For this entry we calculated the defect formation energy and maximum shift of a host atom of 14 point defects in crystals that contain titanium, using PBEsol as implemented in VASP.

| crystal | crystal structure | defect | defect formation energy (eV) | max. shift of a host atom (Å) |
|---|---|---|---|---|
| SrTiO3 | I4/mcm | Ti vacancy, cell of 39 atoms | 15.2 | 0.2 |
| TiSiC2 | P3m1 | Ti vacancy (site 3 of 3), cell of 35 atoms | 7.6 | 0.2 |
| TiCrC2 | R-3m | N interstitial, cell of 29 atoms | 4.3 | 0.5 |
| HfTi3N4 | Pmmm | Hf vacancy, cell of 31 atoms | 3.9 | 0.1 |
| TiNiSi4 | R-3m | Si-on-Ti antisite, cell of 24 atoms | 3.2 | 0.1 |
| Ti2GaC | P6_3/mmc | Ga vacancy, cell of 31 atoms | 2.9 | 0.0 |
| Ti4Co7Ge6 | Im-3m | Ti vacancy, cell of 33 atoms | 2.9 | 0.1 |
| TiZn3 | Cu3Au type | Ti vacancy, cell of 31 atoms | 2.2 | 0.1 |
| ZrHf2TiO8 | P-42m | Ti-on-Hf antisite, cell of 24 atoms | 2.0 | 0.2 |
| TiAl2 | I4_1/amd | Al vacancy (next to 6 Al and 6 Ti), cell of 23 atoms | 1.8 | 0.1 |
| Ti3Ir3Si2Ge | P-6 | Ir-on-Si antisite (next to 6 Ir and 3 Ti), cell of 27 atoms | 1.7 | 0.5 |
| ZrTiH4 | C2/m | C interstitial, cell of 25 atoms | 1.6 | 0.1 |
| HfTiCN | R3m | O interstitial, cell of 29 atoms | 0.7 | 0.3 |
| Ti3TaSi4 | Pmmm | Ta-on-Ti antisite (site 2 of 3), cell of 32 atoms | 0.6 | 0.0 |

The defect formation energy ranges from 0.6 eV for the Ta-on-Ti antisite in Ti3TaSi4 up to 15.2 eV for the Ti vacancy in SrTiO3. We see no clear connection between the defect formation energy and the maximum shift of a host atom in these crystals.